Crystals of space group Cmmm that contain nitrogen: lattice parameter b, density and band gap

The values below are calculated with LDA in Quantum ESPRESSO and cover the lattice parameter b, density and band gap of 10 crystals of space group Cmmm that contain nitrogen.

```json
[
  {"crystal": "HfTi3N4", "b (Å)": 8.503, "density (g/cm³)": 8.168, "band gap (eV)": 0.0},
  {"crystal": "ScAlGa2N4", "b (Å)": 8.386, "density (g/cm³)": 5.939, "band gap (eV)": 0.4},
  {"crystal": "ScAlIn2N4", "b (Å)": 8.864, "density (g/cm³)": 6.783, "band gap (eV)": 1.2},
  {"crystal": "Nb8C5N", "b (Å)": 8.776, "density (g/cm³)": 8.035, "band gap (eV)": 0.0},
  {"crystal": "Al3InN4", "b (Å)": 8.372, "density (g/cm³)": 5.703, "band gap (eV)": 3.2},
  {"crystal": "Y2ScAlN4", "b (Å)": 9.334, "density (g/cm³)": 5.231, "band gap (eV)": 0.2},
  {"crystal": "ScAlN2", "b (Å)": 8.075, "density (g/cm³)": 3.331, "band gap (eV)": 2.4},
  {"crystal": "ZrTi3N4", "b (Å)": 8.545, "density (g/cm³)": 6.195, "band gap (eV)": 0.0},
  {"crystal": "Y3InN4", "b (Å)": 9.618, "density (g/cm³)": 6.686, "band gap (eV)": 0.7},
  {"crystal": "Sc3InN4", "b (Å)": 8.985, "density (g/cm³)": 5.667, "band gap (eV)": 0.6}
]
```

The largest lattice parameter b belongs to Y3InN4, with 9.618 Å. At the other end, the lattice parameter b of ScAlN2 is smallest, with 8.075 Å. The lattice parameter b and the band gap show no clear relation in this table. Close agreement in lattice parameter b, 8.386 Å for ScAlGa2N4 and 8.372 Å for Al3InN4, comes with a clear difference in band gap, 0.4 eV and 3.2 eV. Calculations of this kind do not show whether all of these crystals can be made, and some of them exist only on paper.